Values of densities of states near the Fermi level obtained for crystals that contain silicon

The following table contains the densities of states near the Fermi level of 9 crystals that contain silicon. These values were obtained by calculation with r2SCAN+rVV10, run in VASP 6.6.1. Before these calculations, the structures had been relaxed using PBE+D3(BJ). The mean atomic mass did not come from the calculations. It was obtained directly from the formula of each crystal.

| crystal | structure | DOS within 0.2 eV of the Fermi level (states/eV per atom) | mean atomic mass (u) |
|---|---|---|---|
| Ti2SiTe6 | C2/m | 0.40 | 98.8 |
| SiPbAs2 | R3m | 0.09 | 96.3 |
| Ni2Pt3Si3Ge2 | Cmmm | 0.37 | 93.2 |
| Ta2SiS2 | R-3m | 0.31 | 90.8 |
| WSi2 | I4/mmm | 0.07 | 80.0 |
| SiSnTe2S2 | Pm | 0.32 | 77.7 |
| ZnSiPbS4 | R3m | 0.24 | 61.3 |
| Co3Ni2Si3Ge2 | Cmmm | 0.33 | 52.4 |
| VSiBC | R3m | 0.38 | 25.5 |

Within this table, the mean atomic mass showed no consistent dependence on the density of states near the Fermi level. No crystal in the table exceeded Ti2SiTe6 in density of states near the Fermi level (0.40 states/eV per atom), and none fell below WSi2 (0.07 states/eV per atom).